**Mean nearest-neighbour distance and net spin moment per atom of crystals of three elements**

Calculated mean nearest-neighbour distance and net spin moment per atom are tabulated for 8 crystals of three elements. Calculations were done with RPBE in the unnamed plane-wave code.

```
crystal            mean nearest-neighbour distance (Å)  net moment per atom (μB)
Ni2CuIr3 (P3m1)                                  2.609                     0.303
Ni2AgIr3 (P3m1)                                  2.611                     0.307
TiAlCo2 (P4/mmm)                                 2.550                     0.249
VCo2Si (Heusler)                                 2.474                     0.747
NiPt2Ru (P4/mmm)                                 2.664                     0.175
NiAg2Ru (P4/mmm)                                 2.740                     0.510
FeCo2Si (Heusler)                                2.457                     1.402
CrCo2Si (Heusler)                                2.458                     1.000
```

At 1.402 μB, the net spin moment per atom of FeCo2Si is the largest in the table. The smallest is that of NiPt2Ru, at 0.175 μB. A larger net spin moment per atom mostly goes with a smaller mean nearest-neighbour distance here. Compare NiAg2Ru (net spin moment per atom 0.510 μB, mean nearest-neighbour distance 2.740 Å) with TiAlCo2 (net spin moment per atom 0.249 μB, mean nearest-neighbour distance 2.550 Å). NiAg2Ru has the larger net spin moment per atom, yet the larger mean nearest-neighbour distance. The 3 crystals that contain silicon have a mean net spin moment per atom of 1.050 μB, the others a mean of 0.309 μB.